Crystals of space group R-3m that contain chlorine: band gap, density and mean nearest-neighbour distance

None of the numbers in this table were measured. They are the band gap, density and mean nearest-neighbour distance of 9 crystals of space group R-3m that contain chlorine, computed with LDA in CP2K 2026.2. One column is different in kind: the mean atomic mass is simply worked out from the formula of each crystal.

| crystal | mean atomic mass (u) | band gap (eV) | density (g/cm³) | mean nearest-neighbour distance (Å) |
|---|---|---|---|---|
| MgCl2 | 31.74 | 4.8 | 2.52 | 2.501 |
| Na5BrCl4 | 33.67 | 4.1 | 2.60 | 2.771 |
| Mg2NCl | 24.52 | 2.2 | 2.97 | 2.285 |
| Ca2NCl | 32.40 | 2.3 | 3.00 | 2.523 |
| CsMgCl3 | 52.71 | 4.7 | 3.41 | 2.686 |
| CdCl2 | 61.10 | 3.1 | 4.33 | 2.620 |
| ZrNCl | 46.89 | 1.7 | 4.75 | 2.306 |
| ZrCl | 63.34 | 0.0 | 4.98 | 2.584 |
| La2SeCl2F2 | 66.53 | 2.6 | 5.18 | 2.655 |

Of all the crystals in the table, La2SeCl2F2 has the highest density, at 5.18 g/cm³, and MgCl2 has the lowest, at 2.52 g/cm³. There is a general tendency in the table for a higher mean atomic mass to go along with a higher density. Compare MgCl2 and Mg2NCl: the mean atomic mass is higher for MgCl2 (31.74 u, against 24.52 u), while the density is lower (2.52 g/cm³, against 2.97 g/cm³). Of the two, MgCl2 is the less dense even though its atoms are heavier. The explanation lies entirely in the space they occupy: 20.925 Å³ per atom in MgCl2, against 13.702 Å³ in Mg2NCl. Of the crystals in the table, 3 contain magnesium. Their mean density is 2.97 g/cm³, against 4.14 g/cm³ for the others. Band gaps calculated with LDA are usually smaller than measured ones.